Below are minimum direct gap and mean nearest-neighbour distance for 12 elemental crystals. Every value is a calculated result. The calculations used rev-vdW-DF2 and were run in Quantum ESPRESSO 7.5.

```
crystal  structure  minimum direct gap (eV)  mean nearest-neighbour distance (Å)
Se             R-3                     1.08                               2.4329
Br            Cmce                     1.29                               2.4199
S              R-3                     1.88                               2.0955
S           P3_221                     1.83                               2.0896
S             Pnnm                     2.07                               2.0806
Cl            Cmce                     2.09                               2.0512
S           C222_1                     1.83                               1.9826
C          diamond                     5.62                               1.5469
O             C2/m                     1.19                               1.2156
N             R-3c                     7.13                               1.1083
N         P4_2/mnm                     6.98                               1.1081
N             Immm                     7.43                               1.1047
```

In this table, a larger mean nearest-neighbour distance tends to go with a smaller minimum direct gap. The tendency has exceptions. The tendency does not hold for every pair. For S (R-3), the mean nearest-neighbour distance is larger than for O (2.0955 Å and 1.2156 Å), but the minimum direct gap is larger (1.88 eV and 1.19 eV). Of all crystals in the table, Se has the largest mean nearest-neighbour distance, with 2.4329 Å. N (Immm) has the smallest, with 1.1047 Å.